### Crystals that contain iron, calculated density of states near the Fermi level and maximum atomic spin moment

Given below: density of states near the Fermi level and maximum atomic spin moment of 15 crystals that contain iron. All values were calculated with optB88-vdW, using VASP. Structural relaxation was done separately, with PBE.

| crystal | structure | DOS within 0.2 eV of the Fermi level (states/eV per atom) | max. spin moment of an atom (μB) |
|---|---|---|---|
| TiFeO3 | R-3 | 0.46 | 3.551 |
| FeCo3Ni4 | P2/m | 1.13 | 2.595 |
| FeB | Pnma | 0.82 | 1.204 |
| FeNiB | Fmmm | 0.82 | 1.742 |
| Fe2Ni5 | Immm | 1.06 | 2.642 |
| FeNiH4 | Cmmm | 0.55 | 2.201 |
| FeNi | P4/mmm | 0.66 | 2.593 |
| V3Fe3Sn2 | P-6m2 | 0.84 | 1.935 |
| Fe2Co2N | P4/mmm | 0.99 | 2.289 |
| Fe2NiAu | P2/m | 0.88 | 2.705 |
| FeNiCl4 | Cmmm | 0.77 | 3.411 |
| Fe5Ni | Cmmm | 0.95 | 2.578 |
| Fe3NiB4 | Pm | 0.59 | 0.968 |
| FeNi | P4mm | 0.78 | 2.612 |
| FeNi | CsCl type | 1.58 | 2.734 |

Sorting by maximum atomic spin moment gives no clear order in the density of states near the Fermi level. Similar maximum atomic spin moment, different density of states near the Fermi level: Fe2NiAu has 2.705 μB and 0.88 states/eV per atom, FeNi (CsCl type) has 2.734 μB and 1.58 states/eV per atom.